## The maximum shift of a host atom and defect formation energy of silicon interstitials in crystals that contain silicon

The table below lists the maximum shift of a host atom and defect formation energy of 18 silicon interstitials in crystals that contain silicon, all of which were calculated with PET-OMat-S in UPET 0.3.1.

| crystal | crystal structure | defect | max. shift of a host atom (Å) | defect formation energy (eV) |
|---|---|---|---|---|
| Y3Si2I | P-3m1 | Si interstitial, cell of 25 atoms | 2.343 | 0.3 |
| WSiC2 | P6_3mc | Si interstitial, cell of 33 atoms | 0.170 | 1.2 |
| Ti2PdIrSi4 | Pm | Si interstitial, cell of 33 atoms | 1.237 | 1.5 |
| Si5C | P2/m | Si interstitial, cell of 25 atoms | 1.382 | 1.7 |
| Mg2Si | antifluorite | Si interstitial, cell of 25 atoms | 0.051 | 1.9 |
| Si3C | P-4m2 | Si interstitial, cell of 33 atoms | 1.028 | 2.0 |
| SiGe2Sn | P3m1 | Si interstitial, cell of 37 atoms | 2.501 | 2.1 |
| Si3Sn2C | P3m1 | Si interstitial, cell of 25 atoms | 1.510 | 2.5 |
| CaSi2 | R-3m | Si interstitial, cell of 25 atoms | 2.122 | 2.5 |
| Sc2Pt3Si2 | Pbam | Si interstitial, cell of 29 atoms | 0.385 | 2.7 |
| SiGe | wurtzite | Si interstitial, cell of 49 atoms | 2.544 | 2.7 |
| ZnCdSiO4 | I2_12_12_1 | Si interstitial, cell of 29 atoms | 1.301 | 2.8 |
| Si5C3 | P-43m | Si interstitial, cell of 33 atoms | 1.500 | 3.0 |
| Si3Ge | Amm2 | Si interstitial, +0.75% biaxial strain in the (11-20) plane, cell of 33 atoms | 2.254 | 3.1 |
| PdPtSi2 | Pmn2_1 | Si interstitial, cell of 33 atoms | 1.911 | 3.3 |
| Si4Ge | R3m | Si interstitial, cell of 41 atoms | 0.112 | 3.5 |
| ZrSi | Cmcm | Si interstitial, cell of 25 atoms | 0.452 | 4.0 |
| Si5SnC6 | P3m1 | Si interstitial, cell of 49 atoms | 1.021 | 6.1 |

The largest maximum shift of a host atom in the table belongs to the Si interstitial in SiGe (2.544 Å), and the smallest to the Si interstitial in Mg2Si (0.051 Å). Within this set, the maximum shift of a host atom does not follow the defect formation energy in any recognisable way.

The defects are taken to be neutral, and the energies quoted assume that atoms are exchanged with the pure elements.